Each row of the table is one of 10 point defects in crystals that contain nitrogen. The columns give change in volume per atom and distance to the site's neighbours, calculated with MACE-MPA-0+D3(BJ) and the program MACE.

\begin{tabular}{lrrrr}
\hline
crystal & crystal structure & defect & change in volume (\%) & mean distance to neighbours (Å) \\
\hline
Si2GeN4 & Pm & Ga-doped, cell of 28 atoms & 0.436 & 1.86 \\
ScAlGaN3 & P3m1 & Si-doped, cell of 36 atoms & -1.475 & 1.79 \\
Al3GaIn2N6 & P3m1 & Si-doped, cell of 36 atoms & 3.990 & 2.35 \\
ZnN2O6 & Pa-3 & Al-doped, cell of 36 atoms & -1.587 & 1.93 \\
Hf3Ti3N4O6 & Amm2 & 8.33\% Cl & 2.136 & 2.57 \\
MoN2 & P6\_3/mmc & Ta-doped, cell of 24 atoms & 0.329 & 2.18 \\
Ga2InN3 & I-4m2 & 16.7\% C, +2\% biaxial strain in the (001) plane & 0.829 & 1.97 \\
Si3N4 & P31c & Ce-doped, cell of 28 atoms & 4.608 & 2.15 \\
Al2PN & R3m & 12.5\% O & 0.928 & 2.07 \\
YScAlN3 & P3m1 & C-doped, cell of 24 atoms & 1.409 & 2.32 \\
\hline
\end{tabular}

The change in volume per atom and the distance to the site's neighbours go roughly hand in hand here. A larger change in volume per atom generally comes with a larger distance to the site's neighbours. Ga2InN3 with 16.7% C and Ta-doped MoN2 run against this tendency. Although Ga2InN3 with 16.7% C has the larger change in volume per atom (0.829 %, compared with 0.329 % for Ta-doped MoN2), its distance to the site's neighbours of 1.97 Å is smaller than the 2.18 Å of Ta-doped MoN2. Of all the crystals, Hf3Ti3N4O6 with 8.33% Cl has the largest distance to the site's neighbours, with 2.57 Å. At the other end stands Si-doped ScAlGaN3, with 1.79 Å.